### Results for crystals that contain titanium: maximum atomic spin moments

Calculated maximum atomic spin moments are given for 15 crystals that contain titanium. The calculations used HSE06 and were run in the unnamed code. Unlike the other columns, the mean atomic mass is obtained from the formula and not computed.

| crystal | structure | mean atomic mass (u) | max. spin moment of an atom (μB) |
|---|---|---|---|
| KBaTi2O6 | Fm-3m | 36.82 | 0.202 |
| Zr2TiMoN4 | P3m1 | 47.79 | 0.466 |
| Ti2Al5Ag | Amm2 | 42.31 | 0.586 |
| La2TiInO6 | R-3 | 53.65 | 0.729 |
| Ti3WO8 | Immm | 37.95 | 0.798 |
| TiAl5 | R32 | 30.46 | 0.806 |
| TiVO4 | P2_12_12_1 | 27.13 | 0.818 |
| ZrTiV2O8 | P1 | 30.75 | 0.831 |
| TiVO4 | Pmn2_1 | 27.13 | 0.841 |
| Ti3VO8 | Immm | 26.88 | 0.863 |
| Ti3Ag5 | Amm2 | 85.37 | 1.339 |
| TiCu7 | Fm-3m | 61.59 | 1.370 |
| TiCu3 | Cu3Au type | 59.63 | 1.420 |
| TiAg3 | P6_3/mmc | 92.87 | 1.565 |
| TiCrSiC3 | P3m1 | 27.33 | 2.112 |

Of the crystals listed, TiCrSiC3 has the largest maximum atomic spin moment, at 2.112 μB, and KBaTi2O6 the smallest, at 0.202 μB. In these data the maximum atomic spin moment is not a useful indicator of the mean atomic mass. Splitting the table by whether the crystals contain oxygen gives mean maximum atomic spin moments of 0.726 μB for those 7 crystals and 1.208 μB for the others.